This table brings together the volume per atom and density of 6 crystals of two elements. The numbers come from calculations with LDA in VASP 6.6.1. One column, the mean atomic mass, is simply worked out from the formula rather than calculated.

\begin{tabular}{lrrrr}
\hline
crystal & structure & volume per atom (Å³) & mean atomic mass (u) & density (g/cm³) \\
\hline
Zr2Ni & I4/mcm & 17.20 & 80 & 7.8 \\
KW3 & Fm-3m & 16.84 & 148 & 14.6 \\
TiAu4 & I4/m & 16.18 & 167 & 17.2 \\
TiRh & P4/nmm & 14.30 & 75 & 8.8 \\
BAs & NiAs type & 12.02 & 43 & 5.9 \\
Co2C & Pnnm & 8.60 & 43 & 8.4 \\
\hline
\end{tabular}

Zr2Ni stands out with the largest volume per atom in the table (17.20 Å³), and Co2C has the smallest volume per atom (8.60 Å³). The mean atomic mass and the volume per atom follow each other fairly well. A higher mean atomic mass usually means a larger volume per atom. Compare TiAu4 with Zr2Ni: the mean atomic mass is higher for TiAu4 (167 u against 80 u), while the volume per atom is smaller (16.18 Å³ against 17.20 Å³).